### Germanium-doped crystals that contain silicon and their calculated substitution energy and gap between filled and empty levels

The table lists the substitution energy and gap between filled and empty levels of 10 germanium-doped crystals that contain silicon. All values were calculated with r2SCAN in GPAW.

```
crystal     crystal structure                      defect  substitution energy (eV)  gap between filled and empty levels (eV)
Si4SnC5                  P3m1  Ge-doped, cell of 40 atoms                      -1.8                                      1.44
SrSi2                  P4_132  Ge-doped, cell of 24 atoms                      -0.1                                      0.00
WMoSi4                     P2  Ge-doped, cell of 36 atoms                       0.7                                      0.04
RuSi                    P2_13  Ge-doped, cell of 32 atoms                       0.8                                      0.25
WSi2                   P6_222  Ge-doped, cell of 27 atoms                       0.8                                      0.11
CoSi                    P2_13  Ge-doped, cell of 32 atoms                       1.0                                      0.00
Si5SnC6                  P31m  Ge-doped, cell of 36 atoms                       1.2                                      2.82
SiC                       R3m  Ge-doped, cell of 70 atoms                       1.3                                      2.38
Zn2Si2As3P                 C2  Ge-doped, cell of 32 atoms                       1.7                                      0.00
SiB3                     Imma  Ge-doped, cell of 32 atoms                       3.4                                      0.00
```

No clear link between the substitution energy and the gap between filled and empty levels appears in this table. The highest substitution energy belongs to Ge-doped SiB3. The lowest substitution energy belongs to Ge-doped Si4SnC5.